Minimum direct gap and energy above the bulk for a set of sheets that contain bismuth

The minimum direct gap and energy above the bulk of 9 sheets that contain bismuth are listed below. They were computed with CP2K, using PBE+D3.

| crystal | form | minimum direct gap (eV) | energy above the bulk (J/m²) |
|---|---|---|---|
| Bi3SbTe6 | 2 layers | 0.497 | 0.34 |
| BiSbTe3 | 2 layers | 0.457 | 0.34 |
| BiSbTe2Se | single layer | 1.096 | 0.35 |
| InBiSe3 | 2 layers | 0.575 | 0.35 |
| Bi2S3 | single layer | 1.475 | 0.36 |
| Bi2Se2S | single layer | 1.263 | 0.37 |
| Bi2Te3 | 3 layers | 0.453 | 0.38 |
| InBi2SbS6 | 2 layers | 1.019 | 0.38 |
| Bi2S2O | single layer | 0.994 | 0.67 |

The minimum direct gap does not follow the energy above the bulk in any clear way in this table. The energy above the bulk averages 0.45 J/m² over the 4 crystals that contain sulfur. Over the rest it averages 0.35 J/m².